## A table of outward shift of the neighbours, defect formation energy and maximum shift of a host atom for beryllium vacancies

For 10 beryllium vacancies, the outward shift of the neighbours, defect formation energy and maximum shift of a host atom were calculated with PET-OMat-S. The calculations were done in UPET 0.3.1. The table shows the results.

| crystal | crystal structure | defect | mean outward shift of neighbours (Å) | defect formation energy (eV) | max. shift of a host atom (Å) |
|---|---|---|---|---|---|
| YNbBe2Si2 | P-3m1 | Be vacancy, cell of 23 atoms | -0.138 | 0.905 | 0.147 |
| Be5Pd | Imm2 | Be vacancy (site 3 of 3), −0.5% biaxial strain in the (110) plane, cell of 35 atoms | -0.063 | 1.159 | 0.081 |
| Be3Cu | C2/m | Be vacancy (site 2 of 3), cell of 23 atoms | -0.042 | 0.638 | 0.190 |
| TiBe3 | R-3m | Be vacancy (site 2 of 3), cell of 35 atoms | -0.025 | 1.497 | 0.121 |
| BeGeAs2 | P3m1 | Be vacancy, cell of 35 atoms | 0.006 | 2.097 | 0.208 |
| ZnBeSe2 | P3m1 | Be vacancy, cell of 35 atoms | 0.021 | 2.856 | 0.263 |
| MgBe2As2 | P-3m1 | Be vacancy, cell of 44 atoms | 0.034 | 0.975 | 0.102 |
| TiVBe4 | F-43m | Be vacancy, cell of 23 atoms | 0.039 | 2.154 | 0.054 |
| Zn2BeHgTe4 | Pm | Be vacancy, cell of 31 atoms | 0.042 | 1.271 | 0.164 |
| BeO | P4_2/mnm | Be vacancy, cell of 31 atoms | 0.148 | 8.408 | 0.172 |

Knowing the maximum shift of a host atom of a crystal in this table does not help much to guess its defect formation energy. The table spans values of the maximum shift of a host atom from 0.054 Å to 0.263 Å. The top value is found for the Be vacancy in ZnBeSe2. The bottom value is found for the Be vacancy in TiVBe4.

All defects here carry no charge. The energies refer to atoms exchanged with the pure elements.